Scope: 16 crystals that contain gallium. Quantities: volume per atom and band gap. Method: PBEsol, run in the unnamed plane-wave code.

```json
[
  {"crystal": "BaGa4", "structure": "I4/mmm", "volume per atom (Å³)": 21.738, "band gap (eV)": 0.00},
  {"crystal": "CeGa3Pt", "structure": "I-4m2", "volume per atom (Å³)": 18.322, "band gap (eV)": 0.00},
  {"crystal": "Al2GaInN4", "structure": "P1", "volume per atom (Å³)": 11.804, "band gap (eV)": 1.64},
  {"crystal": "GaAlP2", "structure": "P4/mmm", "volume per atom (Å³)": 16.258, "band gap (eV)": 0.00},
  {"crystal": "Al2Ga4In6As9N3", "structure": "P3m1", "volume per atom (Å³)": 22.174, "band gap (eV)": 0.00},
  {"crystal": "GaNi4Sn2Sb", "structure": "I4/mmm", "volume per atom (Å³)": 16.609, "band gap (eV)": 0.00},
  {"crystal": "Ga3InSbAs3", "structure": "Cm", "volume per atom (Å³)": 25.468, "band gap (eV)": 0.00},
  {"crystal": "Ga2AsP", "structure": "R-3m", "volume per atom (Å³)": 17.547, "band gap (eV)": 0.00},
  {"crystal": "EuAl2GaPt", "structure": "I4mm", "volume per atom (Å³)": 19.198, "band gap (eV)": 0.00},
  {"crystal": "Ga3PN2", "structure": "P-1", "volume per atom (Å³)": 14.213, "band gap (eV)": 0.52},
  {"crystal": "Ga3AlN4", "structure": "R3m", "volume per atom (Å³)": 11.152, "band gap (eV)": 2.10},
  {"crystal": "RbGaTe2", "structure": "P6_3/mmc", "volume per atom (Å³)": 31.572, "band gap (eV)": 0.00},
  {"crystal": "Th3AlGa2Rh3", "structure": "Amm2", "volume per atom (Å³)": 19.808, "band gap (eV)": 0.00},
  {"crystal": "Th2GaH4", "structure": "I4/mcm", "volume per atom (Å³)": 12.865, "band gap (eV)": 0.00},
  {"crystal": "Ba6AlGaO10", "structure": "I-42m", "volume per atom (Å³)": 16.533, "band gap (eV)": 0.00},
  {"crystal": "Na2GaCoO4", "structure": "C2/m", "volume per atom (Å³)": 9.777, "band gap (eV)": 1.07}
]
```

The extremes of volume per atom are 31.572 Å³ for RbGaTe2 and 9.777 Å³ for Na2GaCoO4. Crystals with a larger band gap mostly have a smaller volume per atom. Al2GaInN4 departs from the tendency relative to Na2GaCoO4: a larger band gap (1.64 eV against 1.07 eV) with a larger volume per atom (11.804 Å³ against 9.777 Å³).

Calculations of this kind say nothing about whether each crystal can be made, and some of these crystals exist only on paper.